Using VASP with PBE, we computed the defect formation energy, maximum shift of a host atom, outward shift of the neighbours and density of states near the Fermi level of 12 titanium vacancies. The table summarizes the results.

\begin{tabular}{lrrrrrr}
\hline
crystal & crystal structure & defect & defect formation energy (eV) & max. shift of a host atom (Å) & mean outward shift of neighbours (Å) & DOS within 0.4 eV of the Fermi level (states/eV per atom) \\
\hline
Ti & fcc & Ti vacancy, cell of 26 atoms & 1.947 & 0.05 & 0.05 & 1.6 \\
TiNbRu2 & P4/mmm & Ti vacancy, cell of 31 atoms & 2.380 & 0.09 & 0.02 & 0.6 \\
ZrTiN2 & R-3m & Ti vacancy, cell of 27 atoms & 2.876 & 0.12 & 0.11 & 0.3 \\
HfTiN2 & Cmmm & Ti vacancy (site 2 of 2), cell of 23 atoms & 2.262 & 0.12 & 0.09 & 0.3 \\
Ti3TaSi2Ge2 & Pmmm & Ti vacancy (site 1 of 3), cell of 31 atoms & 1.595 & 0.13 & -0.03 & 0.6 \\
TiSi2 & Fddd & Ti vacancy, cell of 35 atoms & 2.205 & 0.13 & -0.04 & 0.4 \\
TiTaCN & R3m & Ti vacancy, cell of 27 atoms & 3.780 & 0.14 & 0.07 & 0.3 \\
ZrTiN & Pmn2\_1 & Ti vacancy, cell of 23 atoms & 3.578 & 0.16 & 0.08 & 0.7 \\
Zr2HfTiN2 & Amm2 & Ti vacancy, cell of 23 atoms & 3.373 & 0.17 & 0.08 & 0.6 \\
Ti4Al11Ni & P4mm & Ti vacancy (site 3 of 4), cell of 31 atoms & 1.252 & 0.17 & -0.08 & 0.5 \\
Ba2TiNbO6 & P4/mmm & Ti vacancy, cell of 39 atoms & 4.557 & 0.30 & 0.23 & 0.0 \\
TiIrO4 & I-4m2 & Ti vacancy, cell of 29 atoms & 8.340 & 0.40 & 0.21 & 0.6 \\
\hline
\end{tabular}

The largest outward shift of the neighbours in the table belongs to the Ti vacancy in Ba2TiNbO6 (0.23 Å), the smallest to the Ti vacancy in Ti4Al11Ni (-0.08 Å). On the whole, entries whose defect formation energy is higher also show a larger outward shift of the neighbours. Compare the Ti vacancy in TiTaCN and the Ti vacancy in ZrTiN2: the Ti vacancy in TiTaCN has the higher defect formation energy, 3.780 eV against 2.876 eV, yet its outward shift of the neighbours of 0.07 Å is smaller than the 0.11 Å found for the Ti vacancy in ZrTiN2.

Each defect is neutral, with its energy given for atoms exchanged with the pure elements.